Runs with PBEsol in VASP 6.6.1 give the change in volume per atom, substitution energy, distance to the site's neighbours and maximum gap near the Fermi level of 10 lithium-doped crystals shown below.

```
crystal	crystal structure	defect	change in volume (%)	substitution energy (eV)	mean distance to neighbours (Å)	max. gap near the Fermi level (eV)
AgCl	rock salt	Li-doped, cell of 32 atoms	-0.8	-2.8	2.64	0.79
ZnCd2Te3	P3m1	Li-doped, cell of 24 atoms	-0.1	-0.2	2.71	0.92
MgCd4Te2Se3	Cm	Li-doped, cell of 30 atoms	-1.5	-0.2	2.58	0.84
CdTe	zinc blende	Li-doped, cell of 32 atoms	-1.2	-0.2	2.70	0.83
NaLaTi2O6	I-42m	Li-doped, cell of 40 atoms	-0.5	0.1	2.71	2.08
Zn3P2S8	P-4n2	Li-doped, cell of 26 atoms	0.7	0.1	2.35	2.35
ZnS	R3m	Li-doped, cell of 30 atoms	-0.1	0.5	2.36	2.16
MgZnO2	Pmmm	Li-doped, cell of 48 atoms	-0.6	2.7	2.16	2.29
MgZn2O3	P3m1	Li-doped, cell of 36 atoms	-0.8	3.3	1.98	1.38
MgSiO3	R-3	Li-doped, cell of 40 atoms	-0.1	3.5	2.14	6.07
```

Across the table, substitution energies and maximum gaps near the Fermi level mostly rise together. Exceptions exist, among them Li-doped MgZn2O3 and Li-doped Zn3P2S8. The substitution energy of Li-doped MgZn2O3 is higher (3.3 eV versus 0.1 eV), while its maximum gap near the Fermi level is smaller (1.38 eV versus 2.35 eV).

Each defect is neutral. Atoms removed or added are exchanged with the pure elements.